## Point defects in crystals that contain tantalum: gap between filled and empty levels, maximum atomic spin moment and distance to the site's neighbours

What we had here were 13 point defects in crystals that contain tantalum, and for each of them we calculated the gap between filled and empty levels, maximum atomic spin moment and distance to the site's neighbours with HSE06, using the unnamed code.

<table>
<tr><th>crystal</th><th>crystal structure</th><th>defect</th><th>gap between filled and empty levels (eV)</th><th>max. spin moment of an atom (μB)</th><th>mean distance to neighbours (Å)</th></tr>
<tr><td>YTaO4</td><td>C2/c</td><td>25% Mo</td><td>2.046</td><td>0.6</td><td>1.86</td></tr>
<tr><td>Ta2O5</td><td>Pmmn</td><td>25% Mn</td><td>1.058</td><td>2.6</td><td>1.90</td></tr>
<tr><td>LiTaO3</td><td>R3c</td><td>Co-doped, cell of 40 atoms</td><td>0.000</td><td>2.8</td><td>1.93</td></tr>
<tr><td>GdTaO4</td><td>C2/c</td><td>N-doped, cell of 24 atoms</td><td>2.359</td><td>6.9</td><td>1.94</td></tr>
<tr><td>LaTaO4</td><td>Cmc2_1</td><td>Sn-doped, cell of 24 atoms</td><td>2.163</td><td>0.8</td><td>2.05</td></tr>
<tr><td>Ta3N5</td><td>Cmcm</td><td>Ru-doped, cell of 48 atoms</td><td>1.437</td><td>1.7</td><td>2.05</td></tr>
<tr><td>CaTa4O11</td><td>P6_322</td><td>Hf-doped, cell of 32 atoms</td><td>1.926</td><td>0.4</td><td>2.07</td></tr>
<tr><td>ScTaO4</td><td>P2/c</td><td>25% Hf</td><td>0.368</td><td>0.4</td><td>2.08</td></tr>
<tr><td>TaNO</td><td>C2/m</td><td>Pb-doped, cell of 48 atoms</td><td>1.628</td><td>0.6</td><td>2.26</td></tr>
<tr><td>Y3TaO7</td><td>Cmcm</td><td>Hf-doped, cell of 44 atoms</td><td>1.547</td><td>0.4</td><td>2.31</td></tr>
<tr><td>Ca2Ta2O7</td><td>Fd-3m</td><td>P-doped, cell of 44 atoms</td><td>1.229</td><td>0.5</td><td>2.38</td></tr>
<tr><td>MgTa2O6</td><td>P4_2/mnm</td><td>P-doped, cell of 36 atoms</td><td>1.936</td><td>0.5</td><td>2.39</td></tr>
<tr><td>Ba3SrTa2O9</td><td>P6_3/m</td><td>Cl-doped, cell of 30 atoms</td><td>1.302</td><td>0.2</td><td>3.06</td></tr>
</table>

As a tendency rather than a strict rule, the crystals with the larger maximum atomic spin moments had the smaller distances to the site's neighbours. One exception was N-doped GdTaO4 against YTaO4 with 25% Mo. N-doped GdTaO4 had the larger maximum atomic spin moment (6.9 μB against 0.6 μB), yet its distance to the site's neighbours was larger, 1.94 Å against 1.86 Å. N-doped GdTaO4 stood out with the largest maximum atomic spin moment of the set, 6.9 μB, and Cl-doped Ba3SrTa2O9 with the smallest maximum atomic spin moment, 0.2 μB.